We calculated the mean nearest-neighbour distance, formation energy and band gap of 9 crystals of space group R3m. The method was HSE06. The program was the unnamed code. The results are collected in the table below.

| crystal | mean nearest-neighbour distance (Å) | formation energy (eV/atom) | band gap (eV) |
|---|---|---|---|
| Ga5As2PN2 | 2.1545 | -0.1771 | 0.0 |
| AlGaIn2Sb4 | 2.7078 | -0.2290 | 0.4 |
| Al2In3Sb5 | 2.7414 | -0.2351 | 0.9 |
| Ga4InAs4N | 2.3198 | -0.3037 | 0.0 |
| Al2In3N5 | 2.0007 | -0.4200 | 1.3 |
| Al2In3As5 | 2.5390 | -0.4407 | 1.0 |
| InAgSeS | 2.7253 | -0.4463 | 0.6 |
| AlGaIn2P4 | 2.4130 | -0.4488 | 1.8 |
| Al2In3P5 | 2.4482 | -0.4655 | 1.9 |

The table contains 6 crystals that contain aluminium. For these, the mean band gap comes to 1.2 eV. For all others it comes to 0.2 eV. Now compare the band gap with the formation energy. Crystals with a larger band gap mostly have a lower formation energy. This is a tendency, not a strict rule. Here is one exception. The band gap of Al2In3N5 is 1.3 eV, and that of InAgSeS is 0.6 eV. So Al2In3N5 has the larger band gap. But the formation energy of Al2In3N5 is higher: -0.4200 eV/atom, compared with -0.4463 eV/atom for InAgSeS.